Listed below are 8 manganese-doped crystals that contain sulfur together with their distance to the site's neighbours, maximum atomic spin moment and gap between filled and empty levels. The values come from PBEsol calculations performed in the unnamed plane-wave code.

```
crystal    crystal structure                                                                defect  mean distance to neighbours (Å)  max. spin moment of an atom (μB)  gap between filled and empty levels (eV)
Cd2TeS                  P3m1    Mn-doped, +3% biaxial strain in the (0001) plane, cell of 36 atoms                             2.56                             4.153                                      0.14
ZnCdSeS                 Pmm2  Mn-doped, +0.75% biaxial strain in the (100) plane, cell of 32 atoms                             2.44                             3.989                                      0.69
MgZnCd2S4               P3m1                                            Mn-doped, cell of 32 atoms                             2.42                             4.020                                      1.23
CrCuS2                   R3m                                            Mn-doped, cell of 28 atoms                             2.40                             2.495                                      0.00
Zn2CdHgS4               P3m1                                            Mn-doped, cell of 32 atoms                             2.39                             3.973                                      0.64
ZnS              zinc blende                                            Mn-doped, cell of 32 atoms                             2.35                             4.088                                      1.71
Cu2ZnSnS4                I-4                                            Mn-doped, cell of 32 atoms                             2.35                             3.959                                      0.00
CuSbS2                  Pnma                                            Mn-doped, cell of 32 atoms                             2.32                             3.525                                      0.00
```

The largest maximum atomic spin moment in the table belongs to Mn-doped Cd2TeS (4.153 μB), and the smallest to Mn-doped CrCuS2 (2.495 μB). Crystals with a larger maximum atomic spin moment tend to have a larger gap between filled and empty levels as well, although the trend is not without exceptions. Mn-doped Cd2TeS and Mn-doped ZnCdSeS run counter to this tendency. Mn-doped Cd2TeS has the larger maximum atomic spin moment of the two, 4.153 μB against 3.989 μB, but a smaller gap between filled and empty levels, 0.14 eV against 0.69 eV. For the 3 entries that contain copper, the maximum atomic spin moment averages 3.326 μB. The corresponding mean for the other entries is 4.045 μB. For Mn-doped Cd2TeS the maximum atomic spin moment is 4.153 μB and the gap between filled and empty levels 0.14 eV. For Mn-doped ZnS the values are 4.088 μB and 1.71 eV, so only the gap between filled and empty levels differs appreciably.